Here 14 crystals that contain zinc are listed with mean nearest-neighbour distance and band gap. These values were calculated in GPAW 26.7.0 with PBEsol.

```
crystal       structure  mean nearest-neighbour distance (Å)  band gap (eV)
Zn4TeS3              Cm                                 2.36            0.9
Li4Zn4As3P        P-43m                                 2.50            0.9
LiZnPSe4            I-4                                 2.30            1.6
MnZnSe2            C2/m                                 2.65            0.0
ZnAu               Pmma                                 2.71            0.0
ZnCdSe2            R-3m                                 2.69            0.0
ZnCdSi2Se6           R3                                 2.42            0.4
ZnCdRh4O8         F-43m                                 2.04            0.7
Zn2Cd2TeSe2S       P31m                                 2.48            0.8
Zn3CdTeS3           R3m                                 2.39            0.2
Zn2BeSe3          I-4m2                                 2.35            1.9
CaZn2Sb2          P-3m1                                 2.77            0.0
ZnSe           wurtzite                                 2.44            1.3
Mn3Zn2Cd           Cmmm                                 2.63            0.0
```

Where the mean nearest-neighbour distance is larger, the band gap is usually smaller. The tendency fails for Li4Zn4As3P and Zn3CdTeS3. The mean nearest-neighbour distance is 2.50 Å for Li4Zn4As3P and 2.39 Å for Zn3CdTeS3. The band gap is 0.9 eV for Li4Zn4As3P and 0.2 eV for Zn3CdTeS3, so that of Li4Zn4As3P is larger.